Table of computed substitution energy and change in volume per atom for tellurium-doped crystals that contain bromine

This table collects the calculated substitution energy and change in volume per atom of 10 tellurium-doped crystals that contain bromine. UPET serves for all calculations, which use PET-OMat-S+D3(BJ).

```
crystal     crystal structure                                                                defect  substitution energy (eV)  change in volume (%)
SiPBr                    Ima2                                            Te-doped, cell of 30 atoms                     1.032                  −0.3
CdHgBr4                 P-4m2  Te-doped, +0.75% biaxial strain in the (001) plane, cell of 24 atoms                     1.711                   0.1
SbSeBr                   Pnma                                            Te-doped, cell of 24 atoms                     1.746                  −0.3
MgCdI2Br2                Pmm2                                            Te-doped, cell of 24 atoms                     1.855                  −1.0
SnPb2I4Br2               P3m1                                            Te-doped, cell of 36 atoms                     2.283                  −0.6
RbKIBr                 P4/mmm                                            Te-doped, cell of 32 atoms                     2.546                   0.6
Ti2BrN2Cl                 R3m                                            Te-doped, cell of 24 atoms                     2.798                   2.9
ZrHfBr8                    P2                                            Te-doped, cell of 40 atoms                     2.919                   0.2
MgBr2               CdI2 type  Te-doped, −0.5% biaxial strain in the (0001) plane, cell of 27 atoms                     3.176                   2.1
CsK3Br4                 Im-3m                                            Te-doped, cell of 32 atoms                     3.195                   1.7
```

With 2.9 %, Te-doped Ti2BrN2Cl reaches the largest change in volume per atom of the set. Te-doped MgCdI2Br2 marks the other end with −1.0 %. A higher substitution energy mostly goes with a larger change in volume per atom in this set. Compared with Te-doped CdHgBr4, Te-doped SnPb2I4Br2 has a higher substitution energy (2.283 eV against 1.711 eV), yet a smaller change in volume per atom (−0.6 % against 0.1 %), contrary to the trend. We split the table into the 3 crystals that contain iodine and the others. Their mean change in volume per atom is −0.3 % and 0.9 %, respectively.